Crystals of space group P-3m1 that contain sulfur and their band gap and volume per atom

The band gap and volume per atom given here for 6 crystals of space group P-3m1 that contain sulfur are calculated values, obtained with PBE+D3(BJ) in VASP.

```
crystal,band gap (eV),volume per atom (Å³)
Ti2TaSe2S4,0.0,19.1
VSn2S6,0.0,20.6
LiTa2S4,0.0,16.5
TiSn4S10,0.4,21.7
ZrSn4S10,0.9,22.4
HfSn4S10,1.1,22.3
```

As a rule, crystals whose band gap is larger also have a larger volume per atom. The tendency is not followed by HfSn4S10 and ZrSn4S10. Although the band gap of HfSn4S10 is larger (1.1 eV against 0.9 eV), its volume per atom is smaller than that of ZrSn4S10 (22.3 Å³ against 22.4 Å³).